**Table: volume per atom and density, crystals of three elements**

Table of volume per atom and density, calculated with PBE in VASP 6.6.1, covering 17 crystals of three elements. The mean atomic mass needs no calculation beyond the formula.

| crystal | volume per atom (Å³) | density (g/cm³) | mean atomic mass (u) |
|---|---|---|---|
| Ti2PtTe3 (P6mm) | 23.65 | 7.88 | 112.3 |
| Hf3MoSi (Pmmm) | 29.12 | 7.52 | 131.9 |
| YbAuS3 (cubic perovskite) | 22.47 | 6.89 | 93.2 |
| GaBiSe3 (cubic perovskite) | 25.22 | 6.79 | 103.1 |
| YIn3N4 (P3m1) | 16.64 | 6.10 | 61.2 |
| ZnGa2O2 (P4/mmm) | 13.08 | 6.01 | 47.4 |
| In4SbAs3 (P-43m) | 31.29 | 5.34 | 100.7 |
| Mg5TlO4 (P4/mmm) | 12.31 | 5.26 | 39.0 |
| ZnNi2O5 (P3m1) | 11.70 | 4.66 | 32.8 |
| ScSb3S (P4mm) | 32.36 | 4.54 | 88.5 |
| LiNbO3 (R3c) | 10.86 | 4.52 | 29.6 |
| Sc2ICl (P4/mmm) | 23.19 | 4.51 | 63.1 |
| CrAl3N4 (P-43m) | 10.91 | 3.59 | 23.6 |
| MgZn2S3 (P3m1) | 21.14 | 3.29 | 41.9 |
| Cd3SnS4 (R-3m) | 46.60 | 2.60 | 73.0 |
| Li2AlO2 (I4/mmm) | 9.79 | 2.47 | 14.6 |
| MgBe2S3 (P4/mmm) | 20.82 | 1.84 | 23.1 |

- The largest volume per atom in the table is that of Cd3SnS4 (46.60 Å³), the smallest that of Li2AlO2 (9.79 Å³).
- The mean atomic mass broadly follows the volume per atom: a larger volume per atom usually comes with a higher mean atomic mass.
- Compare Cd3SnS4 with Ti2PtTe3: Cd3SnS4 has the larger volume per atom (46.60 Å³ against 23.65 Å³) but the lower mean atomic mass (73.0 u against 112.3 u).
- Split by whether they contain oxygen: 5 crystals do, with a mean volume per atom of 11.55 Å³, and the rest average 25.28 Å³.

PBE generally overestimates volumes a little. Densities are therefore slightly underestimated.